## Crystals that contain chlorine: band gaps

Using GPAW with HSE06@PBE, band gaps were computed for 11 crystals that contain chlorine, and these values make up the table below. The crystal structures used here had previously been relaxed with r2SCAN+rVV10. Mean atomic masses need no calculation of this kind, since they follow from the formula.

| crystal | band gap (eV) | mean atomic mass (u) |
|---|---|---|
| InCl (Cmcm) | 1.432 | 75.13 |
| Re2Se4Cl5 (P1) | 1.501 | 78.69 |
| Re2S4Cl5 (P1) | 1.913 | 61.63 |
| Re2Cl5O4 (P1) | 2.059 | 55.79 |
| ReNCl4 (I4) | 2.059 | 57.00 |
| MoCl6 (Im-3m) | 2.666 | 44.09 |
| SnICl (Pnma) | 3.116 | 93.69 |
| WCl6 (Im-3m) | 3.212 | 56.65 |
| GeICl (Pnma) | 3.213 | 78.33 |
| SnCl2 (fluorite) | 3.524 | 63.20 |
| PbICl (Pnma) | 3.540 | 123.18 |

At the top of the range stands PbICl, with a band gap of 3.540 eV. At the bottom stands InCl, with 1.432 eV. If the crystals are sorted by mean atomic mass, the band gap column does not follow in any clear way. If only the 4 crystals that contain rhenium are taken, the mean band gap is 1.883 eV. Without them it is 2.958 eV.